**Table of volume per atom, maximum zone-centre phonon frequency without LO shift, minimum optical phonon frequency and lattice parameter c for crystals of space group R3c**

This table covers 6 crystals of space group R3c. For each crystal it gives the volume per atom, maximum zone-centre phonon frequency without LO shift, minimum optical phonon frequency and lattice parameter c. The values come from calculations with r2SCAN+D3(BJ)-ATM, run in the unnamed code.

```
crystal  volume per atom (Å³)  max. phonon at Γ, no LO shift (cm⁻¹)  min. optical phonon at Γ (cm⁻¹)  c (Å)
LiNbS3                   19.1                                456.35                             82.9  16.94
LiTaS3                   18.8                                468.23                             55.2  16.73
ScInO3                   12.2                                642.83                            146.6  14.42
ZnSnO3                   11.2                                706.33                            111.9  13.99
LiTaO3                   10.4                                921.07                            146.1  13.77
ScAlO3                    9.7                                727.13                            243.4  13.11
```

The largest volume per atom belongs to LiNbS3. The smallest volume per atom belongs to ScAlO3. Ranking the crystals by volume per atom gives the same list as ranking them by lattice parameter c. This holds without exception.